The following table contains calculated values of effective hole mass and minimum direct gap for 11 crystals that contain tantalum. The calculations were carried out in CP2K 2026.2 with PBE. The crystal structures used here had been relaxed beforehand with a different method, r2SCAN. It should be kept in mind that the mean atomic mass follows from the formula and is not a result of the calculations.

```
crystal     structure  hole mass (mₑ)  minimum direct gap (eV)  mean atomic mass (u)
TaAu3Te2S2       Cmm2            0.36                     1.22                   136
TaCuN2           R-3m            0.36                     0.76                    68
LaTaPb2O6        C2/m            0.90                     1.97                    83
TaAgO3          Fd-3m            1.09                     1.62                    67
La2ScTaO7        Cmmm            1.27                     2.78                    56
LuTaO4          P-4m2            1.39                     2.74                    70
TaNbAl2O8        Pnc2            1.46                     3.07                    38
ScHf2TaO8         I-4            1.70                     4.08                    59
La2YTaO7         Cmmm            1.91                     3.42                    60
TaNbO5             P1            1.99                     2.80                    51
Lu2TaNbO8        Immm            3.27                     2.33                    63
```

It can be seen that mean atomic mass and minimum direct gap mostly run in opposite directions: the crystals with a higher mean atomic mass usually have a smaller minimum direct gap. An exception to this tendency is formed by LaTaPb2O6 and TaCuN2. The mean atomic mass of LaTaPb2O6 is higher (83 u against 68 u), yet its minimum direct gap (1.97 eV) is larger than that of TaCuN2 (0.76 eV). The smallest minimum direct gap in this set, 0.76 eV, belongs to TaCuN2, and the largest minimum direct gap, 4.08 eV, belongs to ScHf2TaO8.